## Linear thermal expansion coefficient at 300 K and density of crystals with the half-Heusler structure that contain germanium

The linear thermal expansion coefficient at 300 K and density given here for 6 crystals with the half-Heusler structure that contain germanium are results of PBEsol calculations run in Quantum ESPRESSO.

| crystal | linear thermal expansion at 300 K (×10⁻⁶/K) | density (g/cm³) |
|---|---|---|
| NaAlGe | 17.30 | 3.2 |
| LiInGe | 16.68 | 5.2 |
| CaMgGe | 15.23 | 3.0 |
| NiSiGe | 10.92 | 6.2 |
| ScAuGe | 9.88 | 8.8 |
| TiPtGe | 6.89 | 10.1 |

- Crystals with a larger linear thermal expansion coefficient at 300 K tend to have a lower density.
- NaAlGe and CaMgGe are one exception to this tendency: NaAlGe has the larger linear thermal expansion coefficient at 300 K (17.30 ×10⁻⁶/K against 15.23 ×10⁻⁶/K), yet its density is higher (3.2 g/cm³ against 3.0 g/cm³).
- Of all entries, NaAlGe has the largest linear thermal expansion coefficient at 300 K (17.30 ×10⁻⁶/K) and TiPtGe the smallest linear thermal expansion coefficient at 300 K (6.89 ×10⁻⁶/K).